The elastic constant C11, bulk modulus and longitudinal speed of sound tabulated here were calculated for 8 crystals of space group P3m1 that contain nitrogen. The calculations used PET-MAD-S 1.6 and were run in UPET 0.3.1. Of the quantities tabulated, only the mean atomic mass is obtained from the formula rather than calculated.

| crystal | C11 (GPa) | bulk modulus (GPa) | mean atomic mass (u) | longitudinal speed of sound (km/s) |
|---|---|---|---|---|
| LaAlInN3 | 238 | 162 | 53.8 | 5.73 |
| TaNbN2 | 287 | 238 | 75.5 | 5.78 |
| Hf2VCN2 | 434 | 228 | 74.7 | 6.16 |
| YAlN2 | 198 | 138 | 36.0 | 6.83 |
| Zr3WMo2N6 | 389 | 269 | 61.1 | 7.15 |
| ZrTaNb2N4 | 487 | 244 | 64.3 | 7.29 |
| Ta2Nb3VN6 | 553 | 291 | 64.6 | 7.54 |
| Sc3Al2InN6 | 249 | 160 | 32.3 | 7.70 |

Taken as a whole, the table suggests that a higher elastic constant C11 usually accompanies a higher bulk modulus. An exception is LaAlInN3 compared with Sc3Al2InN6: although the bulk modulus of LaAlInN3 is higher (162 GPa against 160 GPa), its elastic constant C11 is lower (238 GPa against 249 GPa). In terms of elastic constant C11, Ta2Nb3VN6 (553 GPa) and YAlN2 (198 GPa) mark the two ends of the range.

Whether every one of these crystals can actually be made is not something these calculations show. Some are known only on paper.